The following table lists 8 scandium-doped crystals together with their change in volume per atom, substitution energy and distance to the site's neighbours, values that were obtained from PBE+D3(BJ) calculations carried out in GPAW 26.7.0.

| crystal | crystal structure | defect | change in volume (%) | substitution energy (eV) | mean distance to neighbours (Å) |
|---|---|---|---|---|---|
| HfS2 | CdI2 type | Sc-doped, +3% biaxial strain in the (0001) plane, cell of 27 atoms | −2.2 | 0.4 | 2.59 |
| HfNbS4 | P-3m1 | Sc-doped, cell of 24 atoms | −1.5 | 0.2 | 2.52 |
| WMo3Se8 | P-6m2 | Sc-doped, cell of 36 atoms | 1.2 | −0.1 | 2.62 |
| W2Mo2Se5S3 | P3m1 | Sc-doped, cell of 36 atoms | 1.3 | −0.2 | 2.60 |
| VMoSeS3 | P3m1 | Sc-doped, cell of 24 atoms | 2.3 | −0.3 | 2.53 |
| Nb4TeSe7 | P3m1 | Sc-doped, cell of 36 atoms | 1.1 | −0.6 | 2.68 |
| WMoTe2S2 | P3m1 | Sc-doped, cell of 24 atoms | 1.6 | −1.0 | 2.67 |
| WTeSe | P3m1 | Sc-doped, cell of 36 atoms | 1.5 | −1.3 | 2.67 |

Looking across the table, the substitution energy is mostly lower where the change in volume per atom is larger, even if this does not hold for every pair of crystals. An exception can be seen in Sc-doped W2Mo2Se5S3 compared with Sc-doped Nb4TeSe7, since Sc-doped W2Mo2Se5S3 has a larger change in volume per atom (1.3 % as opposed to 1.1 %) but a higher substitution energy (−0.2 eV as opposed to −0.6 eV). The highest substitution energy in the table is found for Sc-doped HfS2, namely 0.4 eV, and the lowest for Sc-doped WTeSe, namely −1.3 eV. The defect energies are those of neutral defects, with atoms exchanged with the pure elements.